For 10 films with (110) faces that contain silicon, the density of states near the Fermi level and work function were calculated with WC using SIESTA and are given below. Before the present calculations, all structures had been relaxed using PBEsol.

```
crystal             crystal structure                     film  DOS within 0.2 eV of the Fermi level (states/eV per atom)  work function (eV)
TaNiSi(110)              half-Heusler                    4.0 Å                                                       1.38                4.29
CoSi2(110)                          –  11 Å, Si at the surface                                                       0.45                4.77
TiRu2Si(110)                        –  15 Å, Si at the surface                                                       0.30                4.21
Ti7Ru14Si5Ge2(110)                  –  15 Å, Ge at the surface                                                       0.31                4.15
NiPtSi2(110)                     P4mm                    9.2 Å                                                       0.23                4.81
Co3Pt2Si4(110)                      –  11 Å, Pt at the surface                                                       0.64                5.12
WMoSi4(110)                      Cmme                    7.8 Å                                                       0.42                4.74
Ti7Ru14Si5Sn2(110)                  –  15 Å, Sn at the surface                                                       0.40                4.11
BaCaSi4(110)                   C222_1                   19.5 Å                                                       0.28                2.38
ZrTiSi4(110)                     F222                    6.4 Å                                                       0.54                3.80
```

No consistent connection is found here between density of states near the Fermi level and work function. The highest density of states near the Fermi level in the table is found for TaNiSi(110) (1.38 states/eV per atom), the lowest for NiPtSi2(110) (0.23 states/eV per atom).